This table covers 10 crystals of space group P3m1 that contain nitrogen. For each crystal it gives the minimum direct gap and effective hole mass. The values come from calculations with PBE, run in Quantum ESPRESSO.

```
crystal    minimum direct gap (eV)  hole mass (mₑ)
Al3In5N8                       0.3           0.272
B2PN                           1.0           0.327
InBN2                          0.8           0.357
Y3Al2InN6                      1.2           0.479
Sc2InBN4                       1.1           0.575
Y3Sc2InN6                      1.0           0.579
Al3InB2N6                      1.0           0.735
ScAl2InN4                      1.6           0.737
Al5BN6                         4.0           0.827
ScAl2BN4                       2.4           1.036
```

Al5BN6 has the largest minimum direct gap in the table, at 4.0 eV. Al3In5N8 has the smallest, at 0.3 eV. Crystals with a larger minimum direct gap mostly have a larger effective hole mass as well. Compare Y3Al2InN6 with Al3InB2N6. The minimum direct gap is larger for Y3Al2InN6 (1.2 eV against 1.0 eV). The effective hole mass is smaller for Y3Al2InN6 (0.479 mₑ against 0.735 mₑ). This runs against the tendency. 7 crystals in the table contain indium. Their mean minimum direct gap is 1.0 eV. The mean for the other crystals is 2.5 eV.